Results for crystals that contain niobium: formation energy, longitudinal speed of sound and Debye temperature

The values below are formation energy, longitudinal speed of sound and Debye temperature of 8 crystals that contain niobium, computed with PET-OMat-S as implemented in UPET 0.3.1.

```
crystal      structure  formation energy (eV/atom)  longitudinal speed of sound (km/s)  elastic Debye temperature (K)
HfTaNbN3        P2_1/m                     -1.2864                               6.071                         484.73
Nb2C         CdI2 type                     -0.5045                               6.489                         453.31
NbV3C4            Cmmm                     -0.4389                               9.082                         842.73
NbCrW2P2          P4mm                     -0.2596                               5.752                         449.79
Nb3Al            Pm-3n                     -0.1781                               5.054                         262.81
NbZn3       Cu3Au type                     -0.1678                               5.269                         398.60
Nb3Co6PtW3          Cm                     -0.1406                               5.311                         392.51
NbW5              Cmmm                     -0.0247                               5.021                         344.26
```

The formation energy ranges from -1.2864 eV/atom for HfTaNbN3 to -0.0247 eV/atom for NbW5. Most crystals with a higher formation energy show a lower longitudinal speed of sound, although the pattern is not strict.

Compare NbV3C4 and HfTaNbN3: the formation energy is -0.4389 eV/atom for NbV3C4 and -1.2864 eV/atom for HfTaNbN3, yet the longitudinal speed of sound of NbV3C4, 9.082 km/s, is higher than that of HfTaNbN3, 6.071 km/s. Another counterexample is found in Nb3Co6PtW3 and Nb3Al. With -0.1406 eV/atom, Nb3Co6PtW3 has a higher formation energy than Nb3Al with -0.1781 eV/atom, while its longitudinal speed of sound (5.311 km/s) is higher than that of Nb3Al (5.054 km/s). A mean formation energy of -0.1416 eV/atom holds for the 3 crystals that contain tungsten, and a mean of -0.5151 eV/atom for all others.